### Crystals that contain gallium, with calculated mean nearest-neighbour distance and formation energy

Calculations with rev-vdW-DF2 in VASP 6.6.1 gave the mean nearest-neighbour distance and formation energy of the 6 crystals that contain gallium listed here.

| crystal | structure | mean nearest-neighbour distance (Å) | formation energy (eV/atom) |
|---|---|---|---|
| AlGaB2As4 | Pmm2 | 2.283 | 0.4562 |
| AlGa2B3P6 | P3m1 | 2.197 | 0.0800 |
| GaBN2 | P3m1 | 1.698 | 0.0431 |
| ScGa2B3P6 | P3m1 | 2.183 | -0.0446 |
| Al2Ga3P2N3 | R3m | 2.013 | -0.4443 |
| GaB2PN2 | P3m1 | 1.733 | -0.6698 |

A larger mean nearest-neighbour distance mostly went together with a higher formation energy. An exception was Al2Ga3P2N3: its mean nearest-neighbour distance of 2.013 Å was larger than the 1.698 Å of GaBN2, yet its formation energy, -0.4443 eV/atom, was lower than that of GaBN2, 0.0431 eV/atom. Taken separately, the 3 crystals that contain nitrogen averaged -0.3570 eV/atom in formation energy, while the others averaged 0.1639 eV/atom.